Point defects in crystals that contain aluminium: calculated maximum shift of a host atom and defect formation energy

Here you find 9 point defects in crystals that contain aluminium with their maximum shift of a host atom and defect formation energy, each calculated with MACE-MPA-0 in MACE 0.3.16.

| crystal | crystal structure | defect | max. shift of a host atom (Å) | defect formation energy (eV) |
|---|---|---|---|---|
| AlN | wurtzite | Al vacancy, −0.5% biaxial strain in the (0001) plane, cell of 35 atoms | 0.32 | 5.450 |
| AlGa2In2P5 | Cm | P vacancy (next to 2 Ga and 2 In), cell of 29 atoms | 0.53 | 2.000 |
| Al2GaAs2P | P3m1 | As-on-Al antisite (next to 3 As and 1 P), cell of 24 atoms | 0.08 | 1.974 |
| AlNi | CsCl type | Ni vacancy, cell of 31 atoms | 0.05 | 1.148 |
| Al3InP4 | I-42m | In-on-Al antisite (site 2 of 2), cell of 32 atoms | 0.14 | 0.958 |
| AlNiCu | P3m1 | N interstitial, cell of 28 atoms | 0.21 | 0.576 |
| AlGa3GeO8 | Cm | H interstitial, cell of 27 atoms | 0.20 | -0.074 |
| AlGaB2P4 | P3m1 | Ga-on-B antisite (site 2 of 2), cell of 32 atoms | 0.37 | -0.392 |
| AlGaF6 | P4/mmm | Al-on-Ga antisite, cell of 32 atoms | 0.06 | -3.788 |

Knowing the maximum shift of a host atom of a crystal here tells you little about its defect formation energy. The maximum shift of a host atom is largest for the P vacancy in AlGa2In2P5, at 0.53 Å, and smallest for the Ni vacancy in AlNi, at 0.05 Å. Each defect carries no charge. Atoms that enter or leave the crystal come from or go to the pure elements.